### Table of density, mean nearest-neighbour distance and formation energy for crystals that contain tantalum

Calculated values of density, mean nearest-neighbour distance and formation energy are tabulated for 17 crystals that contain tantalum. The method is r2SCAN and the program VASP.

| crystal | structure | density (g/cm³) | mean nearest-neighbour distance (Å) | formation energy (eV/atom) |
|---|---|---|---|---|
| TaGe2 | P6_222 | 11.3 | 2.6598 | −0.195 |
| Ti3Ta2Cu5 | P3m1 | 9.2 | 2.6438 | 0.185 |
| TaCo2Rh | P4/mmm | 13.1 | 2.6128 | −0.240 |
| Ta7Fe6 | R-3m | 13.8 | 2.5862 | −0.062 |
| TaNbAsP | Imm2 | 9.5 | 2.5552 | −0.885 |
| TaNb4P5 | Amm2 | 7.4 | 2.5395 | −1.078 |
| LiTaSe3 | R-3c | 6.3 | 2.5256 | −0.875 |
| TaSi2B | P3m1 | 7.5 | 2.2790 | 0.098 |
| HfTa2C3 | P2_1/m | 13.9 | 2.2476 | −0.913 |
| ZrTa5Ge3C3 | P3m1 | 10.0 | 2.2436 | 0.093 |
| Ta6NbC7 | Immm | 13.4 | 2.2285 | −0.723 |
| TaNb4N5 | Cm | 9.5 | 2.2249 | −1.376 |
| TaNbN2 | Imm2 | 11.6 | 2.2225 | −1.369 |
| Ta2VCN2 | Pm | 11.5 | 2.0622 | −0.918 |
| TaN | zinc blende | 12.2 | 2.0524 | −0.842 |
| LuTaO4 | Imm2 | 9.0 | 1.9928 | −3.421 |
| TaNbO5 | P2_1/m | 6.0 | 1.8803 | −3.019 |

Crystals with a larger mean nearest-neighbour distance mostly have a higher formation energy as well. Compare TaNbAsP with ZrTa5Ge3C3: the mean nearest-neighbour distance is 2.5552 Å and 2.2436 Å respectively, so TaNbAsP has the larger mean nearest-neighbour distance, yet its formation energy is lower (−0.885 eV/atom against 0.093 eV/atom). Of all the entries, Ti3Ta2Cu5 has the highest formation energy, at 0.185 eV/atom. The lowest is that of LuTaO4, at −3.421 eV/atom.